What follows is a table of minimum direct gaps for 6 crystals that contain hydrogen, computed with VASP 6.6.1 at the PBE+D3(BJ) level. The crystal structures used here had already been relaxed with PBE before these calculations were run. The column with the mean atomic mass is taken from the formula of each crystal rather than from the calculations.

| crystal | structure | mean atomic mass (u) | minimum direct gap (eV) |
|---|---|---|---|
| RbPH2O4 | P2_1/m | 23 | 5.1 |
| RbPH2O4 | Fdd2 | 23 | 5.2 |
| RbPH2O4 | P2_1/c | 23 | 5.2 |
| RbPH2O4 | I-42d | 23 | 5.4 |
| CaHCl | P6_3/mmc | 26 | 3.7 |
| RbKH2 | R-3m | 32 | 3.1 |

Among the crystals listed, the largest minimum direct gap belongs to RbPH2O4 (I-42d) (5.4 eV) and the smallest minimum direct gap to RbKH2 (3.1 eV). Looking at the mean atomic mass and the minimum direct gap side by side, one tends to fall as the other rises: a higher mean atomic mass mostly comes with a smaller minimum direct gap.